**Selenium interstitials and their maximum gap near the Fermi level and defect formation energy**

The table we put together listed the maximum gap near the Fermi level and defect formation energy of 7 selenium interstitials, all calculated with PBE+D3(BJ) in Quantum ESPRESSO.

```
crystal    crystal structure                                                                       defect  max. gap near the Fermi level (eV)  defect formation energy (eV)
Se                    P3_121                                            Se interstitial, cell of 28 atoms                                0.38                           1.7
SiSnSe2S2                 Pm                                            Se interstitial, cell of 25 atoms                                0.43                           1.0
Sn2Se3S                   Pm                                            Se interstitial, cell of 25 atoms                                0.44                           1.2
In2SeS                 P-6m2  Se interstitial, +0.8% biaxial strain in the (0001) plane, cell of 33 atoms                                0.45                           1.6
SnSeS                 P2_1/m   Se interstitial, +1.6% biaxial strain in the (100) plane, cell of 25 atoms                                0.57                           1.2
Al4Se3S                 P3m1                                            Se interstitial, cell of 33 atoms                                1.06                          −0.3
Al2SeS                 P-6m2                                            Se interstitial, cell of 33 atoms                                1.08                          −0.2
```

There was a rough trend the other way round: a higher defect formation energy tended to come with a smaller maximum gap near the Fermi level. Take the Se interstitial in In2SeS and the Se interstitial in SiSnSe2S2. The Se interstitial in In2SeS had a higher defect formation energy (1.6 eV vs. 1.0 eV) but a larger maximum gap near the Fermi level (0.45 eV vs. 0.43 eV), which went against the trend.